What follows is a table of band gaps for 6 crystals that contain germanium, computed with LDA in ABINIT. The crystal structures had been relaxed with r2SCAN before these calculations. Mean atomic mass in the table comes from the formula, not from the calculations.

```
crystal                     mean atomic mass (u)  band gap (eV)
CsGeBr3 (cubic perovskite)                    89            0.5
SiGe2SnO8 (P-1)                               35            1.8
SiGe (Pmm2)                                   50            0.3
Si3Ge3PbC (P3m1)                              65            0.0
Mg2Ge (Pnma)                                  40            0.0
SiGeSn2Se4S4 (C2)                             65            1.6
```

There's no obvious connection between band gap and mean atomic mass in these numbers.